**Debye temperature, Poisson's ratio and density across crystals that contain gallium**

Below are Debye temperature, Poisson's ratio and density of 11 crystals that contain gallium, calculated with PET-OMat-S using UPET.

```
crystal      structure  elastic Debye temperature (K)  Poisson's ratio  density (g/cm³)
AlGaIn2P4         Pmm2                         355.06             0.27             3.98
AlGa5As6            R3                         324.28             0.24             4.80
AlGaInSb3         Imm2                         224.54             0.27             4.96
GaIn2Sb2P         P3m1                         222.88             0.28             5.13
Ga2BSbAs2         P3m1                         343.81             0.23             5.32
NaGaHg2Se3S         Cm                         160.92             0.35             5.60
Ga5BiSb4            Cm                         229.18             0.23             5.64
GaAgTe2          I-42d                         175.94             0.33             5.66
YGaInAs3          C2/m                         220.10             0.34             5.96
AlGaRu4O8        F-43m                         332.47             0.42             6.77
GaAg6Sn          P-6m2                         133.77             0.43             9.36
```

At 9.36 g/cm³, the density of GaAg6Sn is the highest here. The density of AlGaIn2P4, 3.98 g/cm³, is the lowest. A higher density usually goes with a higher Poisson's ratio.

Ga2BSbAs2 breaks the pattern relative to AlGaIn2P4, with a higher density (5.32 g/cm³ vs 3.98 g/cm³) but a lower Poisson's ratio (0.23 vs 0.27). NaGaHg2Se3S and Ga5BiSb4 have nearly the same density (5.60 g/cm³, 5.64 g/cm³) but clearly different Poisson's ratio: 0.35 vs 0.23.

Some of these crystals exist only on paper, and calculations of this kind can't show which of them can be made.